For 7 crystals that contain lithium, the table gives the Fermi velocity and density of states near the Fermi level as SCAN calculations in GPAW 26.7.0 yield them. Before these calculations, the crystal structures had been relaxed with PBEsol. The calculations play no part in the mean atomic mass, which the formula already gives.

```
crystal	structure	mean atomic mass (u)	mean Fermi velocity (×10⁵ m/s)	DOS within 0.2 eV of the Fermi level (states/eV per atom)
LiZn	Fd-3m	36.16	10.7	0.3
LiGa3	Cu3Au type	54.03	13.5	0.3
LiCoTe2	R-3m	80.27	2.9	0.2
Li2GaAu	F-43m	70.14	11.0	0.3
Li2InAu	F-43m	81.42	11.2	0.3
LiInAg2	Heusler	84.38	13.2	0.3
LiPd2Bi	Heusler	107.19	7.5	0.4
```

Of all entries, LiGa3 shows the highest Fermi velocity (13.5 ×10⁵ m/s), while LiCoTe2 shows the lowest (2.9 ×10⁵ m/s). Knowing the Fermi velocity of a crystal here tells little about its mean atomic mass.